### Table: work function, mean nearest-neighbour distance and density of states near the Fermi level for single layers

For 9 single layers we calculated the work function, mean nearest-neighbour distance and density of states near the Fermi level with PBEsol in the unnamed code, and the results are in the table below.

| crystal | work function (eV) | mean nearest-neighbour distance (Å) | DOS within 0.2 eV of the Fermi level (states/eV per atom) |
|---|---|---|---|
| NbMoTe4 | 5.03 | 2.726 | 0.73 |
| CoPd5I2 | 4.32 | 2.678 | 1.19 |
| CoPd5Br2 | 4.98 | 2.643 | 1.20 |
| ZnPd5Br2 | 4.99 | 2.628 | 0.82 |
| CoPd5Cl2 | 5.44 | 2.568 | 1.18 |
| TaSnS4 | 5.51 | 2.478 | 0.42 |
| Ta3NbS8 | 6.02 | 2.456 | 0.72 |
| CrNiS2Br2 | 5.59 | 2.333 | 0.44 |
| NbO2 | 7.08 | 2.064 | 0.75 |

The density of states near the Fermi level ranges from 0.42 states/eV per atom for TaSnS4 up to 1.20 states/eV per atom for CoPd5Br2. There is a rough trend that the work function is smaller where the density of states near the Fermi level is higher. NbO2 and TaSnS4 go the other way. Although the density of states near the Fermi level of NbO2 (0.75 states/eV per atom) is higher than that of TaSnS4 (0.42 states/eV per atom), the work function of NbO2 (7.08 eV) is larger than that of TaSnS4 (5.51 eV). The mean density of states near the Fermi level is 1.19 states/eV per atom for the 3 crystals that contain cobalt and 0.65 states/eV per atom for all other crystals in the table. CoPd5I2 and CoPd5Cl2 are a good example that a similar density of states near the Fermi level does not mean a similar work function: 1.19 states/eV per atom and 1.18 states/eV per atom, but 4.32 eV and 5.44 eV.